### A computational survey of maximum gap near the Fermi level and change in volume per atom in point defects in crystals that contain titanium

The following table summarizes calculated maximum gap near the Fermi level and change in volume per atom for 10 point defects in crystals that contain titanium. The calculations employed PBEsol as implemented in VASP.

```
crystal,crystal structure,defect,max. gap near the Fermi level (eV),change in volume (%)
ZrTiO4,C2/m,"Sb-doped, cell of 36 atoms",2.97,1.734
HfTiO4,C2/m,"Ta-doped, cell of 36 atoms",2.74,-0.522
TiSi2O6,C222,16.7% N,2.68,2.399
La2Ti2SiO9,C2/m,"Sc-doped, cell of 28 atoms",2.67,-1.158
SrTiO3,cubic perovskite,"La-doped, cell of 40 atoms",2.03,0.113
Mg3Ti2O7,Cmc2_1,12.5% V,1.93,-0.448
BaTi2PbO6,I4mm,"In-doped, cell of 30 atoms",1.81,3.470
TiNF,I4_1md,"Nb-doped, cell of 30 atoms",1.65,1.237
MgTiB2O6,R-3,25% Cu,1.58,-0.425
TiSiC2,R3m,6.25% N,1.13,-0.574
```

A comparison of the maximum gap near the Fermi level with the change in volume per atom yields no discernible pattern across this set.